### Results for crystals that contain oxygen, birefringence and density

Below, the birefringence and density of 8 crystals that contain oxygen are shown. These values were obtained from PBEsol calculations in VASP 6.6.1.

| crystal | structure | birefringence, extraordinary less ordinary index | density (g/cm³) |
|---|---|---|---|
| ZnO | rock salt | 0.00 | 6.9 |
| KNa3O2 | Pn-3m | 0.00 | 2.4 |
| BaLi2MgP2O8 | P-3m1 | -0.02 | 3.7 |
| Y2O3 | P-3m1 | -0.04 | 5.7 |
| Y3GaO6 | R3 | -0.06 | 5.5 |
| K2TeO3 | P-3 | -0.06 | 3.5 |
| LiPO3 | R-3c | -0.10 | 2.7 |
| TiSn3O8 | I-42m | -0.10 | 6.7 |

Of all entries, the density of ZnO is highest (6.9 g/cm³). That of KNa3O2 is lowest (2.4 g/cm³). For these crystals, the density cannot be told from the birefringence. No clear relation is found.